**Table of minimum direct gap, electron affinity, mean nearest-neighbour distance and ionisation energy for films with (11-20) faces**

Each row of the table is one of 10 films with (11-20) faces. The columns give minimum direct gap, electron affinity, mean nearest-neighbour distance and ionisation energy, calculated with PBEsol and the program Quantum ESPRESSO.

```json
[
  {"crystal": "CdSiN2(11-20)", "crystal structure": "R3m", "film": "9.4 Å", "minimum direct gap (eV)": 0.436, "electron affinity (eV)": 4.7, "mean nearest-neighbour distance (Å)": 1.818, "ionisation energy (eV)": 5.08},
  {"crystal": "MgHg2SeS2(11-20)", "crystal structure": "P3m1", "film": "8.4 Å", "minimum direct gap (eV)": 1.203, "electron affinity (eV)": 4.5, "mean nearest-neighbour distance (Å)": 2.473, "ionisation energy (eV)": 5.75},
  {"crystal": "Al5Ga2In3N10(11-20)", "crystal structure": "–", "film": "8 Å, Ga at the surface", "minimum direct gap (eV)": 1.292, "electron affinity (eV)": 4.4, "mean nearest-neighbour distance (Å)": 1.902, "ionisation energy (eV)": 5.65},
  {"crystal": "ZnSiN2(11-20)", "crystal structure": "R3m", "film": "7.6 Å", "minimum direct gap (eV)": 1.253, "electron affinity (eV)": 4.3, "mean nearest-neighbour distance (Å)": 1.760, "ionisation energy (eV)": 5.58},
  {"crystal": "ZnBe3Se2S2(11-20)", "crystal structure": "R3m", "film": "5.4 Å", "minimum direct gap (eV)": 1.806, "electron affinity (eV)": 4.3, "mean nearest-neighbour distance (Å)": 2.122, "ionisation energy (eV)": 6.07},
  {"crystal": "CdHg4Te5(11-20)", "crystal structure": "R3m", "film": "6.9 Å", "minimum direct gap (eV)": 0.843, "electron affinity (eV)": 4.1, "mean nearest-neighbour distance (Å)": 2.779, "ionisation energy (eV)": 4.95},
  {"crystal": "B2PN(11-20)", "crystal structure": "P3m1", "film": "7.2 Å", "minimum direct gap (eV)": 1.111, "electron affinity (eV)": 4.0, "mean nearest-neighbour distance (Å)": 1.623, "ionisation energy (eV)": 4.93},
  {"crystal": "HgCdTe2(11-20)", "crystal structure": "P3m1", "film": "6.9 Å", "minimum direct gap (eV)": 1.405, "electron affinity (eV)": 3.9, "mean nearest-neighbour distance (Å)": 2.770, "ionisation energy (eV)": 5.30},
  {"crystal": "MgZnTe2(11-20)", "crystal structure": "R3m", "film": "4.4 Å", "minimum direct gap (eV)": 2.616, "electron affinity (eV)": 3.1, "mean nearest-neighbour distance (Å)": 2.606, "ionisation energy (eV)": 5.68},
  {"crystal": "Sr2IN(11-20)", "crystal structure": "R-3m", "film": "5.9 Å", "minimum direct gap (eV)": 0.455, "electron affinity (eV)": 2.4, "mean nearest-neighbour distance (Å)": 2.667, "ionisation energy (eV)": 2.82}
]
```

Compare any two crystals in the table. In most cases, the one with the higher ionisation energy also has the larger minimum direct gap. An example against the trend is MgHg2SeS2(11-20) compared with HgCdTe2(11-20). With 5.75 eV against 5.30 eV, MgHg2SeS2(11-20) has the higher ionisation energy. Its minimum direct gap, however, is smaller: 1.203 eV against 1.405 eV.